This table collects 14 crystals that contain oxygen. Their net spin moments per atom were calculated with VASP 6.6.1 at the HSE06 level. We started from structures that had been relaxed with PBEsol. Mean atomic masses are taken from the formulas and are not part of the calculated output.

```
crystal,structure,net moment per atom (μB),mean atomic mass (u)
NaMnPO4,Pnma,0.714,25
MgTi2NiO6,R3,0.200,27
V2MnCrO7,C2,0.818,29
Li2Nb3MnO8,R3m,0.143,34
NiO,R-3m,0.000,37
SrMnO3,cubic perovskite,0.600,38
ZrMnO3,R-3,0.000,39
TiFe2PbO6,R3,0.000,46
Sr2NbRuO6,I4/m,0.100,47
Sr2NbRuO6,P4/mbm,0.111,47
Nd2VZnO6,P4/mmm,0.700,50
NbVIr2O8,Pmmm,0.028,55
AlFeBi2O6,R3,0.500,60
Ba2TaFeO6,Fm-3m,0.500,61
```

Knowing the net spin moment per atom of a crystal here tells you little about its mean atomic mass. The 4 crystals that contain niobium have a mean net spin moment per atom of 0.096 μB. The others average 0.403 μB.